Formation energy, density, mean nearest-neighbour distance and lattice parameter c of crystals of space group R-3c that contain arsenic

This page collects calculated values of formation energy, density, mean nearest-neighbour distance and lattice parameter c for 8 crystals of space group R-3c that contain arsenic. All calculations were carried out in VASP 6.6.1 with PBEsol.

| crystal | formation energy (eV/atom) | density (g/cm³) | mean nearest-neighbour distance (Å) | c (Å) |
|---|---|---|---|---|
| Sr3LiAsO6 | -2.467 | 5.14 | 2.07 | 10.9161 |
| LuWAs3 | -0.191 | 9.36 | 2.56 | 13.9624 |
| WSbAs3 | 0.251 | 8.50 | 2.55 | 14.1792 |
| LiAsO3 | -1.387 | 3.92 | 1.75 | 14.5724 |
| LaWAs3 | -0.364 | 8.19 | 2.60 | 14.6959 |
| LuAsO3 | -2.072 | 7.28 | 2.01 | 14.7866 |
| InWAs3 | 0.206 | 8.18 | 2.54 | 15.3414 |
| AgAsO3 | -0.631 | 5.32 | 1.82 | 15.5968 |

The highest density in the table belongs to LuWAs3 (9.36 g/cm³), and the lowest to LiAsO3 (3.92 g/cm³). A larger mean nearest-neighbour distance usually goes with a higher density in this table. A case that does not fit is the comparison of Sr3LiAsO6 (mean nearest-neighbour distance 2.07 Å, density 5.14 g/cm³) with LuAsO3 (mean nearest-neighbour distance 2.01 Å, density 7.28 g/cm³), where the larger mean nearest-neighbour distance is accompanied by a lower density. Splitting the table by whether the crystals contain oxygen gives mean densities of 5.42 g/cm³ for those 4 and 8.56 g/cm³ for the rest.